**Crystals of space group P-6m2: computed elastic constant C13, c-axis thermal expansion coefficient at 300 K, bulk modulus and entropy at 298 K**

Below are 8 crystals of space group P-6m2 with their elastic constant C13, c-axis thermal expansion coefficient at 300 K, bulk modulus and entropy at 298 K. The values were calculated with PET-OMAD-S, using UPET 0.3.1.

```
crystal  C13 (GPa)  c-axis thermal expansion coefficient at 300 K (×10⁻⁶/K)  bulk modulus (GPa)  entropy at 298 K (J/(K·mol of atoms))
VWN2        208.86                                                      6.6              337.21                                  15.98
Ta2MoN3     193.59                                                      5.6              325.74                                  18.66
TiWN2       156.33                                                      4.8              303.23                                  15.21
NiRu3       176.48                                                     10.2              290.08                                  28.03
NiRu2Mo     176.88                                                      8.0              273.59                                  31.32
ZrMoC2      165.07                                                      3.7              270.62                                  16.32
NiCu3        98.97                                                     16.4              167.66                                  30.46
BaAgAs       23.15                                                     28.4               48.91                                  45.45
```

The elastic constant C13 is highest for VWN2 (208.86 GPa) and lowest for BaAgAs (23.15 GPa). Crystals with a higher bulk modulus mostly have a higher elastic constant C13 as well, though not without exceptions. TiWN2 and NiRu2Mo go against this. The bulk modulus of TiWN2 is higher (303.23 GPa against 273.59 GPa), but its elastic constant C13 is lower (156.33 GPa against 176.88 GPa). For the 3 crystals that contain nitrogen, the elastic constant C13 averages 186.26 GPa. The remaining crystals average 128.11 GPa.